This table covers 6 films that contain nitrogen and gives minimum direct gap and ionisation energy for each. The values come from WC calculations run in SIESTA. LDA was used for the relaxation that preceded these calculations.

| crystal | crystal structure | film | minimum direct gap (eV) | ionisation energy (eV) |
|---|---|---|---|---|
| ScInN2(010) | C2/m | 6.4 Å | 0.34 | 4.1 |
| Li2TaNbN4(010) | C2/m | 7.6 Å | 0.47 | 4.1 |
| MgGeN2(100) | Pna2_1 | 10.9 Å | 1.51 | 4.6 |
| Ga3B2N5(110) | – | 8 Å, B at the surface | 1.64 | 6.0 |
| GaN(110) | – | 8 Å, Ga at the surface | 1.81 | 5.6 |
| Al2Ga3N5(110) | – | 8 Å, Al at the surface | 2.08 | 5.3 |

Sort the rows by minimum direct gap, and the ionisation energy mostly rises along with it. Compare Al2Ga3N5(110) with Ga3B2N5(110). The minimum direct gap is 2.08 eV for Al2Ga3N5(110) and 1.64 eV for Ga3B2N5(110). The ionisation energy is 5.3 eV and 6.0 eV. So Al2Ga3N5(110) has the larger minimum direct gap and yet the lower ionisation energy. At the top for minimum direct gap stands Al2Ga3N5(110), with 2.08 eV. At the bottom stands ScInN2(010), with 0.34 eV. The mean minimum direct gap is 1.84 eV for the 3 crystals that contain gallium, and 0.77 eV for the rest.